# Computed density and volume per atom of crystals that contain hafnium

I computed density and volume per atom for 11 crystals that contain hafnium with PBEsol+D4, using VASP 6.6.1. The results are in the table. I took the mean atomic mass from the formula, not from the calculations.

| crystal | structure | density (g/cm³) | mean atomic mass (u) | volume per atom (Å³) |
|---|---|---|---|---|
| Hf2S | P6_3/mmc | 11.6 | 129.7 | 18.6 |
| Hf2Si | I4/mcm | 11.9 | 128.4 | 18.0 |
| HfRu3 | Cu3Au type | 13.6 | 120.4 | 14.7 |
| HfC | rock salt | 13.1 | 95.3 | 12.1 |
| HfB | rock salt | 11.6 | 94.7 | 13.6 |
| HfO2 | P4_2/nmc | 10.9 | 70.2 | 10.7 |
| HfO2 | fluorite | 11.1 | 70.2 | 10.5 |
| HfO2 | P2_1/c | 10.4 | 70.2 | 11.2 |
| HfO2 | rutile | 9.5 | 70.2 | 12.2 |
| HfO2 | Pca2_1 | 10.8 | 70.2 | 10.8 |
| HfB2 | P6/mmm | 11.5 | 66.7 | 9.6 |

- Of all entries, Hf2S has the largest volume per atom (18.6 Å³) and HfB2 the smallest (9.6 Å³).
- Where the volume per atom is larger, the mean atomic mass is mostly higher as well.
- HfB and HfC go against this. HfB has the larger volume per atom (13.6 Å³ against 12.1 Å³), yet its mean atomic mass is lower: 94.7 u against 95.3 u.
- Crystals that contain oxygen (5 of them) show a mean volume per atom of 11.1 Å³. The others show 14.4 Å³.